### Point defects in crystals that contain iridium and their calculated density of states near the Fermi level and substitution energy

The following table gives calculated values of density of states near the Fermi level and substitution energy for 14 point defects in crystals that contain iridium. The calculations were carried out in the unnamed code at the r2SCAN level.

```
crystal        crystal structure                      defect  DOS within 0.4 eV of the Fermi level (states/eV per atom)  substitution energy (eV)
NbIr                      P4/mmm  Ti-doped, cell of 32 atoms                                                        0.8                    -0.496
CrIr3                 Cu3Au type   W-doped, cell of 32 atoms                                                        0.7                    -0.428
Ir3Mo                   P6_3/mmc  Co-doped, cell of 24 atoms                                                        0.6                     0.725
ThGaIr                     P-62m  Ag-doped, cell of 27 atoms                                                        0.6                     1.839
BaIrGe                    P4/nmm  Si-doped, cell of 48 atoms                                                        0.5                    -0.497
Ti2Al2NiCu2Ir              P-4m2  Cd-doped, cell of 32 atoms                                                        0.5                     1.357
LaGa2PtIr                   Cmme  Au-doped, cell of 30 atoms                                                        0.5                     0.930
IrO2                    P4_2/mnm  Be-doped, cell of 24 atoms                                                        0.4                    -2.236
Al6CuIrMo                   I4mm  Li-doped, cell of 36 atoms                                                        0.4                     1.264
IrSn2                   fluorite  Bi-doped, cell of 24 atoms                                                        0.4                     0.642
ThIr3B2                   P6/mmm  Pd-doped, cell of 36 atoms                                                        0.4                     0.586
Ir5Sn7                      I4mm  Bi-doped, cell of 36 atoms                                                        0.3                     0.665
Al3Ir                   P6_3/mmc  Mo-doped, cell of 48 atoms                                                        0.3                     0.092
NiIr2RuSi8                  Cmmm  Ga-doped, cell of 24 atoms                                                        0.3                     2.583
```

Sorting the crystals by density of states near the Fermi level does not bring their substitution energy into any recognizable order.

All defects considered are neutral, with energies given for atoms exchanged with the pure elements.